**Longitudinal speed of sound, elastic constant C12 and transverse speed of sound across crystals with the wurtzite structure**

The longitudinal speed of sound, elastic constant C12 and transverse speed of sound of 10 crystals with the wurtzite structure were calculated with PBE+D3(BJ) in GPAW and are gathered in the table that follows.

```
crystal  longitudinal speed of sound (km/s)  C12 (GPa)  transverse speed of sound (km/s)
CdTe                                    3.1         34                               1.5
CuI                                     3.3         39                               1.5
CuBr                                    3.5         45                               1.4
CdSe                                    3.5         44                               1.6
CuCl                                    4.0         50                               1.4
CdS                                     4.1         52                               1.8
ZnSe                                    4.3         50                               2.2
CuH                                     5.0        105                               2.3
ZnO                                     5.8        117                               2.6
BN                                     16.1        135                              10.6
```

At 135 GPa, the elastic constant C12 of BN is the highest listed, whereas that of CdTe, at 34 GPa, is the lowest. As a rule, though with exceptions, a crystal whose elastic constant C12 is higher also has a higher longitudinal speed of sound.

Compare CdS with ZnSe. The former has the higher elastic constant C12, 52 GPa against 50 GPa, but its longitudinal speed of sound is lower, 4.1 km/s against 4.3 km/s. A mean elastic constant C12 of 43 GPa is found for the 3 crystals that contain cadmium, compared with 77 GPa for all other entries. For CdS 52 GPa, CdSe 44 GPa, CdTe 34 GPa, the elastic constant C12 drops at every step as the changing element moves further down its group.